This table summarizes calculated values of volume per atom and formation energy for 9 crystals of four elements. Each value comes from PBEsol, as implemented in VASP.

```
crystal             volume per atom (Å³)  formation energy (eV/atom)
AlIn3Sb2P2 (Cm)                     28.3                     -0.1291
Ga5SbAs4P2 (R3)                     23.0                     -0.1449
GaInTeSe (P3m1)                     30.1                     -0.2225
La2Zn6GeSn2 (Amm2)                  20.4                     -0.4042
ZrTa2NiSi4 (Pm)                     15.3                     -0.5040
ScAlGa2N4 (Pm)                      11.8                     -1.0728
Hf4Si3GeS4 (I-42m)                  16.3                     -1.2447
La2TiFeS6 (Fm-3m)                   18.7                     -1.4294
Sr2ZrTaO6 (P4/mmm)                  13.6                     -3.1639
```

On the whole, the formation energy is higher where the volume per atom is larger, although the trend is not strict. Among the departures from this tendency is La2TiFeS6. Its volume per atom of 18.7 Å³ exceeds the 15.3 Å³ of ZrTa2NiSi4, whereas its formation energy (-1.4294 eV/atom) is lower than the -0.5040 eV/atom found for ZrTa2NiSi4. At one end of the range stands AlIn3Sb2P2, with a formation energy of -0.1291 eV/atom, and at the other Sr2ZrTaO6, with -3.1639 eV/atom.